# Formation energy, density and volume per atom of crystals that contain tungsten, computed values

Listed here are 9 crystals that contain tungsten together with their formation energy, density and volume per atom, which were computed with LDA using VASP 6.6.1. The mean atomic mass listed in the table is not a result of the calculations but follows directly from the chemical formula.

```
crystal,structure,formation energy (eV/atom),mean atomic mass (u),density (g/cm³),volume per atom (Å³)
RuW7,Im-3m,0.09,173.49,19.015,15.151
W2SiC,Pmm2,0.07,101.94,13.253,12.773
W6C5,C2/m,0.06,105.74,16.429,10.687
PtWSi,Cmcm,-0.02,135.67,15.557,14.481
WTeSe,R3m,-0.32,130.14,9.839,21.964
ZrWSi,Ima2,-0.46,101.05,10.450,16.058
HfWCN,P31m,-0.84,97.09,14.882,10.833
CrWMo2O12,Imm2,-2.17,38.73,4.877,13.187
WO3,P4/nmm,-2.45,57.96,7.034,13.683
```

There is a general tendency for the formation energy to be higher in crystals whose mean atomic mass is higher. PtWSi and W2SiC go against this: PtWSi has the higher mean atomic mass of the two (135.67 u against 101.94 u), yet its formation energy is lower (-0.02 eV/atom against 0.07 eV/atom).